## Maximum shift of a host atom, defect formation energy and outward shift of the neighbours in point defects in crystals that contain nickel

Below are 11 point defects in crystals that contain nickel. For each, the maximum shift of a host atom, defect formation energy and outward shift of the neighbours are given. The values come from SevenNet-l3i5 calculations in SevenNet.

| crystal | crystal structure | defect | max. shift of a host atom (Å) | defect formation energy (eV) | mean outward shift of neighbours (Å) |
|---|---|---|---|---|---|
| NiS | R3m | Ni-on-S antisite, cell of 30 atoms | 0.516 | 0.7 | −0.13 |
| Ni2B | I4/mcm | B-on-Ni antisite, cell of 24 atoms | 0.341 | 0.9 | −0.03 |
| CoNiPdSi6 | P3m1 | Pd-on-Ni antisite, cell of 36 atoms | 0.282 | 0.7 | 0.13 |
| HfCoNiSi2 | I-4m2 | Ni vacancy, cell of 24 atoms | 0.241 | 1.4 | −0.23 |
| Ni5Pt3Si8 | Cm | Ni vacancy (site 4 of 4), cell of 31 atoms | 0.198 | 1.4 | −0.03 |
| Ni6SiGe | P4/mmm | Ge-on-Ni antisite (next to 8 Ni and 4 Si), cell of 32 atoms | 0.168 | 0.6 | 0.03 |
| CoNi4Si10 | Immm | Si vacancy (next to 1 Co and 3 Ni), cell of 29 atoms | 0.106 | 0.7 | 0.04 |
| CoNiSi4 | R-3m | Ni vacancy, cell of 23 atoms | 0.096 | 1.6 | −0.08 |
| LaNi2Ge2 | I4/mmm | La vacancy, cell of 24 atoms | 0.091 | 3.8 | 0.01 |
| MnFe2Ni6Pd3 | Pm | Fe-on-Pd antisite (next to 2 Fe, 2 Mn, 6 Ni and 2 Pd), cell of 24 atoms | 0.077 | 0.1 | −0.04 |
| MnNi9Pt2 | Cmmm | Ni vacancy (site 1 of 4), cell of 23 atoms | 0.069 | 1.1 | −0.02 |

Sorting by defect formation energy gives no clear order in the outward shift of the neighbours. The largest outward shift of the neighbours belongs to the Pd-on-Ni antisite in CoNiPdSi6, at 0.13 Å. The smallest outward shift of the neighbours belongs to the Ni vacancy in HfCoNiSi2, at −0.23 Å.

We treat neutral defects only. The reference for exchanged atoms is the pure elements.